Listed below are 12 crystals of three elements together with their effective electron mass and minimum direct gap, as obtained from calculations with revTPSS in VASP 6.6.1. Structural relaxation had been performed separately, with PBE, before the values reported here were computed. Unlike the other columns, the mean atomic mass is derived from the formula alone and not from the calculations.

| crystal | mean atomic mass (u) | electron mass (mₑ) | minimum direct gap (eV) |
|---|---|---|---|
| Sn4SeS7 (R3m) | 64.9 | 0.43 | 1.08 |
| Mg2TeSe (P-6m2) | 63.8 | 0.33 | 1.58 |
| Al3As2P (P3m1) | 43.6 | 0.32 | 2.22 |
| Ge5SnN8 (I-4) | 42.4 | 0.14 | 1.12 |
| Mn2CdO4 (Fddd) | 40.9 | 0.87 | 1.07 |
| Sc3TaO7 (C222_1) | 38.9 | 1.41 | 3.58 |
| ZrGeO4 (I-4m2) | 38.0 | 0.58 | 3.32 |
| HfSi3O8 (Cmmm) | 32.6 | 0.73 | 3.43 |
| CaMn2O4 (Fddd) | 30.6 | 1.26 | 1.67 |
| Si3SnO8 (Cmmm) | 27.6 | 0.32 | 3.23 |
| Mg3Al2N4 (C2/c) | 20.3 | 0.25 | 2.67 |
| B3P2N (P3m1) | 18.1 | 0.41 | 0.51 |

Within this set, the minimum direct gap shows no evident dependence on the effective electron mass. Among the entries, Sc3TaO7 has the largest effective electron mass, at 1.41 mₑ, and Ge5SnN8 has the smallest effective electron mass, at 0.14 mₑ. A comparison of group means shows that the 6 crystals that contain oxygen average 0.86 mₑ in effective electron mass, and the others 0.31 mₑ.